### Nitrogen vacancies: maximum shift of a host atom, outward shift of the neighbours and defect formation energy

Listed below are the maximum shift of a host atom, outward shift of the neighbours and defect formation energy of 12 nitrogen vacancies. The numbers come from calculations with PET-OMat-S+D3(BJ) as the method and UPET as the code.

| crystal | crystal structure | defect | max. shift of a host atom (Å) | mean outward shift of neighbours (Å) | defect formation energy (eV) |
|---|---|---|---|---|---|
| AlN | wurtzite | N vacancy, cell of 47 atoms | 0.026 | -0.02 | 1.59 |
| Sc3AlN4 | P-43m | N vacancy, cell of 31 atoms | 0.046 | 0.02 | 3.59 |
| GaN | zinc blende | N vacancy, cell of 31 atoms | 0.048 | -0.05 | 1.69 |
| ZnAl6SiN8 | Pm | N vacancy (site 5 of 6), cell of 31 atoms | 0.060 | -0.03 | 5.23 |
| Sc3InN4 | Pm-3m | N vacancy (next to 6 Sc), cell of 31 atoms | 0.065 | 0.07 | 4.29 |
| LaY3N4 | Cmmm | N vacancy (next to 1 La and 5 Y), cell of 31 atoms | 0.118 | 0.10 | 3.30 |
| YSc3InN5 | Cm | N vacancy (next to 2 In and 4 Sc), cell of 29 atoms | 0.216 | 0.03 | 2.58 |
| Ga2PN | P3m1 | N vacancy (site 1 of 3), cell of 35 atoms | 0.222 | 0.03 | 2.64 |
| YSc2InN4 | I-4m2 | N vacancy (next to 1 In, 3 Sc and 2 Y), cell of 31 atoms | 0.286 | 0.02 | 3.09 |
| Ge3Sn3N8 | C2 | N vacancy (site 3 of 4), cell of 27 atoms | 0.291 | -0.07 | 1.72 |
| AlGa2P2N | Imm2 | N vacancy, cell of 29 atoms | 0.318 | 0.08 | 2.57 |
| Al2GaInN4 | Pm | N vacancy (site 3 of 4), cell of 31 atoms | 0.359 | 0.00 | 3.23 |

Sorting by maximum shift of a host atom does not put the outward shift of the neighbours values into any recognisable order. In the maximum shift of a host atom column, the top value is found for the N vacancy in Al2GaInN4 and the bottom value for the N vacancy in AlN, 0.359 Å and 0.026 Å respectively. Close agreement in maximum shift of a host atom between the N vacancy in YSc2InN4 and the N vacancy in Ge3Sn3N8, at 0.286 Å and 0.291 Å, is not matched in outward shift of the neighbours, which comes to 0.02 Å and -0.07 Å respectively.

The energies listed are for neutral defects, where atoms are exchanged with the pure elements.